# Calculated density of states near the Fermi level and substitution energy, point defects in crystals that contain hafnium

The table lists density of states near the Fermi level and substitution energy for 9 point defects in crystals that contain hafnium. We compute all values with PBE in the unnamed plane-wave code.

| crystal | crystal structure | defect | DOS within 0.4 eV of the Fermi level (states/eV per atom) | substitution energy (eV) |
|---|---|---|---|---|
| Zr2Hf2N3 | R3m | Nb-doped, cell of 28 atoms | 0.474 | 1.4 |
| HfTi2N3 | P2/m | C-doped, cell of 24 atoms | 0.397 | 1.3 |
| HfTi3C2N2 | Pm | V-doped, cell of 32 atoms | 0.335 | 1.2 |
| HfTiSi2 | P2_1/m | V-doped, cell of 32 atoms | 0.403 | 1.0 |
| HfFe2 | cubic Laves | Cu-doped, cell of 24 atoms | 0.872 | 0.7 |
| HfNbAl6 | C2/m | Sn-doped, cell of 24 atoms | 0.240 | 0.5 |
| HfWN2 | P-6m2 | C-doped, cell of 36 atoms | 0.144 | 0.4 |
| HfTi7Si8 | Pm | Nb-doped, cell of 32 atoms | 0.411 | 0.3 |
| Hf6NiSb2 | P-62m | Ge-doped, cell of 27 atoms | 0.661 | -0.2 |

Comparing the density of states near the Fermi level with the substitution energy across the table reveals no clear pattern. Among these crystals, Cu-doped HfFe2 shows the highest density of states near the Fermi level (0.872 states/eV per atom), while C-doped HfWN2 shows the lowest (0.144 states/eV per atom).

Each defect is neutral, and its energy counts atoms exchanged with the pure elements.